Maximum atomic spin moment and gap between filled and empty levels of point defects in crystals that contain gallium

Below you'll find the maximum atomic spin moment and gap between filled and empty levels of 18 point defects in crystals that contain gallium. Everything was calculated in GPAW at the r2SCAN level. The structures themselves were relaxed beforehand with PBE.

| crystal | crystal structure | defect | max. spin moment of an atom (μB) | gap between filled and empty levels (eV) |
|---|---|---|---|---|
| VGaC2 | R3m | C vacancy (next to 1 Ga and 3 V), cell of 27 atoms | 0.50 | 0.15 |
| ScAlGa2O6 | Cm | Ga vacancy (site 2 of 2), cell of 29 atoms | 0.44 | 0.71 |
| Ga2InN3 | P3m1 | In vacancy (site 1 of 2), cell of 35 atoms | 0.33 | 0.00 |
| Ga5InN6 | P3m1 | Ga vacancy (site 5 of 5), cell of 35 atoms | 0.28 | 0.11 |
| GaAlP2 | R3m | Ga vacancy, cell of 27 atoms | 0.23 | 0.20 |
| AlGa2N3 | P3m1 | C-doped, cell of 24 atoms | 0.18 | 0.00 |
| GaTe | – | Sb-doped, sheet, cell of 36 atoms | 0.15 | 0.19 |
| Al3GaP4 | P-43m | P interstitial, cell of 33 atoms | 0.14 | 0.02 |
| MgGa4CdO8 | F-43m | Cd-on-Ga antisite, cell of 28 atoms | 0.11 | 0.00 |
| GaN | rock salt | N interstitial, cell of 33 atoms | 0.11 | 0.00 |
| GaP | zinc blende | Pb-doped, cell of 32 atoms | 0.09 | 0.00 |
| Al6GaAs7 | R3m | As vacancy (site 6 of 7), cell of 41 atoms | 0.09 | 0.00 |
| Ga4InAs5 | R3m | As vacancy (site 2 of 5), cell of 29 atoms | 0.07 | 0.00 |
| Al2GaAs2P | P3m1 | As vacancy (next to 3 Al and 1 Ga), +1.5% biaxial strain in the (0001) plane, cell of 23 atoms | 0.07 | 0.00 |
| Al3GaAs3P | R3m | As vacancy (site 2 of 3), cell of 31 atoms | 0.06 | 0.00 |
| Al5GaAsP5 | Pmm2 | P-on-Al antisite (next to 4 P), cell of 24 atoms | 0.01 | 0.00 |
| Ga5In2As7 | Cm | As-on-Ga antisite (site 3 of 5), cell of 28 atoms | 0.01 | 0.00 |
| AlGa5As5P | Pm | As-on-Ga antisite (site 5 of 5), cell of 24 atoms | 0.00 | 0.00 |

- The range of maximum atomic spin moment runs from 0.00 μB for the As-on-Ga antisite in AlGa5As5P up to 0.50 μB for the C vacancy in VGaC2.
- Roughly speaking, crystals with a larger maximum atomic spin moment tend to have a larger gap between filled and empty levels too.
- It doesn't hold for the In vacancy in Ga2InN3 compared with the P interstitial in Al3GaP4. Its maximum atomic spin moment is larger (0.33 μB against 0.14 μB), yet its gap between filled and empty levels, at 0.00 eV, is smaller than that of the P interstitial in Al3GaP4, at 0.02 eV.
- Take the 7 crystals that contain arsenic: mean maximum atomic spin moment 0.04 μB. The others: mean maximum atomic spin moment 0.23 μB.